Listed here are 14 crystals that contain thorium with their formation energy, volume per atom and density, all calculated with r2SCAN using the unnamed code.

| crystal | structure | formation energy (eV/atom) | volume per atom (Å³) | density (g/cm³) |
|---|---|---|---|---|
| ThAl3 | P6_3/mmc | −0.4380 | 21.24 | 6.12 |
| ThAl4Co | Cmcm | −0.4836 | 17.87 | 6.18 |
| ThP2 | Pnma | −1.2427 | 22.05 | 7.38 |
| ThLa3Zn2 | Fmm2 | −0.1582 | 27.99 | 7.71 |
| Th3Na | Cu3Au type | 0.3927 | 31.91 | 9.35 |
| Th3Al2GaRh3 | Amm2 | −0.9582 | 20.44 | 10.19 |
| ThPd2Ge2 | I4/mmm | −0.8455 | 18.92 | 10.36 |
| Th3AlGa2Rh3 | Amm2 | −0.9607 | 20.37 | 10.61 |
| Th8CdCu3 | P422 | −0.0715 | 26.48 | 11.28 |
| Th3Co3Sn2Pb | Amm2 | −0.3839 | 21.36 | 11.38 |
| ThCu2Pb2 | P4/nmm | −0.1270 | 22.22 | 11.56 |
| Th3Tl5 | Cmcm | −0.2586 | 28.49 | 12.52 |
| ThCoAu | P6_3/mmc | −0.2903 | 21.30 | 12.68 |
| ThPt3 | P6_3/mmc | −1.1439 | 18.84 | 18.01 |

Where the formation energy is higher, the volume per atom is generally larger too. Compare ThAl4Co with ThP2: the formation energy is −0.4836 eV/atom for ThAl4Co and −1.2427 eV/atom for ThP2, so higher for ThAl4Co, whereas the volume per atom of ThAl4Co, 17.87 Å³, is smaller than that of ThP2, 22.05 Å³. Of the crystals listed, Th3Na has the largest volume per atom (31.91 Å³) and ThAl4Co the smallest volume per atom (17.87 Å³).